### Computed substitution energy, change in volume per atom and distance to the site's neighbours for point defects in crystals that contain tellurium

Calculated values of substitution energy, change in volume per atom and distance to the site's neighbours for 13 point defects in crystals that contain tellurium are given below. All runs used r2SCAN in VASP.

```
crystal      crystal structure                      defect  substitution energy (eV)  change in volume (%)  mean distance to neighbours (Å)
InCuTeS                    R3m  Pt-doped, cell of 28 atoms                       0.6                   0.8                             2.52
Ge2TeSe                    R3m  As-doped, cell of 28 atoms                       0.5                  -1.6                             2.84
MgTe                 NiAs type  Se-doped, cell of 48 atoms                      -0.7                  -0.9                             2.85
LiGaTe2                  I-42d  Al-doped, cell of 40 atoms                      -0.4                   0.0                             2.63
CdTe               zinc blende  Re-doped, cell of 32 atoms                       4.7                  -1.0                             2.60
Ga3CuAs2Te2              P-4m2  Bi-doped, cell of 32 atoms                       1.1                   2.2                             2.67
MgZnTe2                  P-4m2  As-doped, cell of 32 atoms                       1.8                  -1.5                             2.49
Hf2Sn2TeS7                  Cm  Sb-doped, cell of 24 atoms                       4.4                   0.7                             2.62
ZnCd5Te5Se                P3m1  Br-doped, cell of 36 atoms                       0.6                   0.5                             2.90
Sn2TeS3                   Ima2  Cl-doped, cell of 24 atoms                      -0.6                   1.0                             2.86
Be3Te2S                     Cc   B-doped, cell of 36 atoms                       3.6                  -1.2                             2.02
ZnHgTeS                   Pmm2  Sb-doped, cell of 32 atoms                       1.2                  -0.3                             2.65
Cd3Te2Se                  P3m1  As-doped, cell of 36 atoms                       2.0                  -0.3                             2.61
```

A higher substitution energy tended to go with a smaller distance to the site's neighbours in this table. Sb-doped Hf2Sn2TeS7 and Pt-doped InCuTeS were one exception. Although Sb-doped Hf2Sn2TeS7 had the higher substitution energy (4.4 eV, against 0.6 eV for Pt-doped InCuTeS), its distance to the site's neighbours of 2.62 Å was larger than the 2.52 Å of Pt-doped InCuTeS. Another exception was found for Br-doped ZnCd5Te5Se and Al-doped LiGaTe2. Br-doped ZnCd5Te5Se showed a higher substitution energy than Al-doped LiGaTe2, 0.6 eV against -0.4 eV, while its distance to the site's neighbours was larger, 2.90 Å against 2.63 Å. At the top of the range for substitution energy stood Re-doped CdTe with 4.7 eV, and at the bottom stood Se-doped MgTe with -0.7 eV.

Neutral defects only. Energies are for atoms exchanged with the pure elements.